# How crystals that contain indium compare in formation energy and mean nearest-neighbour distance

This table gathers 13 crystals that contain indium and gives the formation energy and mean nearest-neighbour distance of each, as PW91 predicts them in VASP.

```json
[
  {"crystal": "GaInSb2", "structure": "P4/mmm", "formation energy (eV/atom)": 0.109, "mean nearest-neighbour distance (Å)": 3.15},
  {"crystal": "ScInN2", "structure": "P4/mmm", "formation energy (eV/atom)": -0.773, "mean nearest-neighbour distance (Å)": 2.30},
  {"crystal": "Nb6AlIn", "structure": "Pm-3", "formation energy (eV/atom)": -0.082, "mean nearest-neighbour distance (Å)": 2.64},
  {"crystal": "GaInS3", "structure": "R3c", "formation energy (eV/atom)": -0.505, "mean nearest-neighbour distance (Å)": 2.43},
  {"crystal": "Nb3In", "structure": "Pm-3n", "formation energy (eV/atom)": 0.023, "mean nearest-neighbour distance (Å)": 2.74},
  {"crystal": "Ga3InO6", "structure": "R3", "formation energy (eV/atom)": -1.800, "mean nearest-neighbour distance (Å)": 1.98},
  {"crystal": "GaInBi2", "structure": "P4/mmm", "formation energy (eV/atom)": 0.083, "mean nearest-neighbour distance (Å)": 3.29},
  {"crystal": "Ga2InAsN2", "structure": "P3m1", "formation energy (eV/atom)": -0.027, "mean nearest-neighbour distance (Å)": 2.12},
  {"crystal": "InNiSi", "structure": "I4mm", "formation energy (eV/atom)": 0.043, "mean nearest-neighbour distance (Å)": 2.57},
  {"crystal": "GaInAs2", "structure": "P4/mmm", "formation energy (eV/atom)": 0.131, "mean nearest-neighbour distance (Å)": 2.82},
  {"crystal": "Al3In2Sb5", "structure": "R3m", "formation energy (eV/atom)": -0.156, "mean nearest-neighbour distance (Å)": 2.73},
  {"crystal": "Al3InO6", "structure": "R3", "formation energy (eV/atom)": -2.701, "mean nearest-neighbour distance (Å)": 1.91},
  {"crystal": "Sc2GaInO6", "structure": "R3", "formation energy (eV/atom)": -2.653, "mean nearest-neighbour distance (Å)": 2.04}
]
```

The largest mean nearest-neighbour distance belongs to GaInBi2 (3.29 Å) and the smallest to Al3InO6 (1.91 Å). Where the formation energy is higher, the mean nearest-neighbour distance tends to be larger too. The trend does not hold for Ga2InAsN2 and GaInS3. The formation energy of Ga2InAsN2 (−0.027 eV/atom) exceeds that of GaInS3 (−0.505 eV/atom), while the mean nearest-neighbour distance of Ga2InAsN2 (2.12 Å) is smaller than the 2.43 Å of GaInS3. The mean nearest-neighbour distance climbs steadily down the group, as the series GaInAs2 2.82 Å, GaInSb2 3.15 Å, GaInBi2 3.29 Å shows.